## Films that contain oxygen: surface energy and mean nearest-neighbour distance

The data set covers 9 films that contain oxygen. For each crystal it gives surface energy and mean nearest-neighbour distance, calculated with SevenNet-0 using SevenNet 0.13.0.

| crystal | crystal structure | film | surface energy (J/m²) | mean nearest-neighbour distance (Å) |
|---|---|---|---|---|
| SiGeO4(001) | P2_1 | 7.1 Å | 1.4 | 1.6337 |
| ZrSiO4(001) | I4_1/a | 8.0 Å | 0.8 | 1.7470 |
| ZrGeO4(101) | I4_1/a | 13.3 Å | 1.3 | 1.8427 |
| BiVO4(110) | I4_1/amd | 7.8 Å | 0.5 | 1.8458 |
| Cu2O(111) | Pn-3m | 7.5 Å | 0.7 | 1.8480 |
| ThZrTiO6(010) | Cm | 5.8 Å | 0.8 | 1.9465 |
| ZrHf3O8(010) | Immm | 10.3 Å | 1.1 | 2.0298 |
| ZrHfO4(110) | I4_1/a | 7.1 Å | 0.9 | 2.0401 |
| BaSrHf2O6(100) | I-42m | 8.7 Å | 1.2 | 2.1387 |

Knowing the surface energy of a crystal here says little about its mean nearest-neighbour distance. The mean nearest-neighbour distance ranges from 1.6337 Å for SiGeO4(001) to 2.1387 Å for BaSrHf2O6(100).